For 12 crystals of space group P-4m2, the volume per atom, formation energy and density listed here come from calculations with PBE, carried out in VASP. The mean atomic mass does not come from the calculations at all but simply from the composition in the formula.

| crystal | mean atomic mass (u) | volume per atom (Å³) | formation energy (eV/atom) | density (g/cm³) |
|---|---|---|---|---|
| HfSn3O8 | 55.2 | 11.77 | -1.9929 | 7.79 |
| CrFeNi3Pt3 | 108.6 | 13.18 | -0.1687 | 13.69 |
| Ti3V3Tl2C2 | 72.9 | 14.48 | -0.2488 | 8.36 |
| Co2CuAuAs2 | 88.0 | 14.59 | 0.1483 | 10.02 |
| Be2TeS | 44.4 | 18.40 | -0.6050 | 4.01 |
| ZrHf3S8 | 73.6 | 20.54 | -1.3077 | 5.95 |
| Na2MnZnBi2 | 97.4 | 26.27 | -0.1457 | 6.16 |
| La2MoSbSe2 | 108.9 | 26.54 | -0.9250 | 6.81 |
| SiGe2Pb | 95.1 | 27.05 | 0.2202 | 5.84 |
| Na4Tl3Hg | 113.2 | 27.31 | -0.1584 | 6.88 |
| LiTlSnSb2 | 114.7 | 35.67 | -0.0827 | 5.34 |
| GePb3 | 173.6 | 38.53 | 0.2733 | 7.48 |

- As a rule, crystals with a larger volume per atom here also have a higher mean atomic mass, though the pattern is not without exceptions.
- The trend does not always hold. ZrHf3S8 has a larger volume per atom than CrFeNi3Pt3 (20.54 Å³ against 13.18 Å³), yet its mean atomic mass is lower: 73.6 u compared with 108.6 u.
- HfSn3O8 has the smallest volume per atom in the table (11.77 Å³), and GePb3 the largest (38.53 Å³).